# Crystals of space group Cm: volumes per atom

Calculated values of volumes per atom for 14 crystals of space group Cm follow. Method: PBEsol. Program: the unnamed code. Mean atomic masses follow from the formulas, not from the calculations.

| crystal | mean atomic mass (u) | volume per atom (Å³) |
|---|---|---|
| In2Te3 | 122 | 35.05 |
| Sc2Pb2Te5 | 127 | 31.52 |
| AlIn2BSb4 | 94 | 28.43 |
| AlIn3As4 | 84 | 26.71 |
| ZnCd2TeS2 | 80 | 25.56 |
| CdCu2PbTeS3 | 84 | 23.47 |
| Mg5CdS6 | 36 | 22.89 |
| Al4Sb3N | 61 | 22.81 |
| AlGa4SbAs2P2 | 64 | 22.69 |
| AlGa3In2P6 | 54 | 21.99 |
| Hf2CoNi3Si4 | 70 | 13.18 |
| CaZn3O4 | 38 | 12.96 |
| AlGa2BiO6 | 47 | 11.90 |
| TaVAl2O8 | 34 | 11.24 |

The volume per atom is largest for In2Te3 and smallest for TaVAl2O8, at 35.05 Å³ and 11.24 Å³. Mean atomic mass and volume per atom tend to rise together: a higher mean atomic mass mostly means a larger volume per atom. Hf2CoNi3Si4 is an exception: its mean atomic mass is higher than that of Mg5CdS6 (70 u against 36 u), yet its volume per atom is smaller (13.18 Å³ against 22.89 Å³). The 3 crystals that contain oxygen have a mean volume per atom of 12.03 Å³, the others one of 24.94 Å³. These calculations say nothing about whether every crystal listed can be made. Some of them exist only on paper.